## Formation energy, density and mean nearest-neighbour distance of crystals that contain iridium

Here we list 15 crystals that contain iridium together with their formation energy, density and mean nearest-neighbour distance. The values are results of LAK calculations that we run in VASP. The mean atomic mass needs no calculation, since the formula fixes it.

| crystal | mean atomic mass (u) | formation energy (eV/atom) | density (g/cm³) | mean nearest-neighbour distance (Å) |
|---|---|---|---|---|
| NiIrGe2 (Pmc2_1) | 99 | −0.2604 | 10.947 | 2.43 |
| IrRu (WC type) | 147 | −0.0466 | 16.991 | 2.70 |
| IrMo7 (Pm-3) | 108 | −0.0233 | 11.099 | 2.59 |
| Ga3Ir4Si (Im-3m) | 126 | −0.3686 | 14.914 | 2.63 |
| IrGe (Pnma) | 132 | −0.3425 | 13.627 | 2.49 |
| Al2CuIr (P4/mmm) | 77 | −0.6475 | 9.588 | 2.59 |
| Co2IrSn3 (Cmmm) | 111 | 0.0975 | 10.004 | 2.66 |
| Al3RhIr2 (P-3m1) | 95 | −1.1017 | 11.604 | 2.60 |
| IrRu3O8 (Cmmm) | 52 | −1.2998 | 7.925 | 1.96 |
| NbCoIrRu (Pmmm) | 111 | −0.2187 | 12.836 | 2.71 |
| TiNbIr6 (P-6m2) | 162 | −0.7128 | 17.870 | 2.74 |
| NbIr6W (P-6m2) | 179 | −0.5255 | 19.775 | 2.74 |
| SrIr2PbO6 (P-6m2) | 78 | −1.3781 | 9.188 | 2.20 |
| NbCo2Ir (Heusler) | 101 | −0.1961 | 11.705 | 2.65 |
| CoIrRuW (Pmmm) | 134 | −0.0269 | 16.235 | 2.66 |

As a rule, where the density is higher, the mean atomic mass is higher too. Compare Al3RhIr2 with Co2IrSn3: Al3RhIr2 has the higher density, 11.604 g/cm³ against 10.004 g/cm³, while its mean atomic mass of 95 u is lower than the 111 u of Co2IrSn3. A larger volume per atom explains why Co2IrSn3 falls behind Al3RhIr2 in density despite heavier atoms. The volumes per atom are 18.43 Å³ for Co2IrSn3 and 13.55 Å³ for Al3RhIr2. For the 4 crystals that contain niobium, the mean density is 15.546 g/cm³. For all others it is 12.011 g/cm³. Of all crystals in the table, NbIr6W has the highest density (19.775 g/cm³) and IrRu3O8 the lowest (7.925 g/cm³).